On the band gaps of crystals that contain oxygen

The table below lists the band gaps of 10 crystals that contain oxygen, as they were calculated with LDA in GPAW. The calculations started from structures that had already been relaxed with r2SCAN. The column with the mean atomic mass did not come from the calculations but from the formulas.

```
crystal                    band gap (eV)  mean atomic mass (u)
SrCaHf2O6 (P4/mmm)                   3.6                    58
BaSrTiSnO6 (F-43m)                   3.0                    49
Li2WSnO6 (R3)                        2.7                    41
CaV2O6 (C2/m)                        2.7                    26
GeSnO4 (P312)                        2.4                    43
BaCdSO (Cmcm)                        1.4                    74
ZnCu2O4 (I4_1/a)                     0.5                    37
CdTiO3 (cubic perovskite)            0.0                    42
FePO4 (Cmcm)                         0.0                    25
ReO3 (ReO3 type)                     0.0                    59
```

Although SrCaHf2O6 and ReO3 hardly differed in mean atomic mass (58 u against 59 u), they differed clearly in band gap, which was 3.6 eV for SrCaHf2O6 and 0.0 eV for ReO3. The mean atomic mass and the band gap did not show any clear connection here. The mean band gap was 2.7 eV for the 3 crystals that contain tin and 1.2 eV for the others.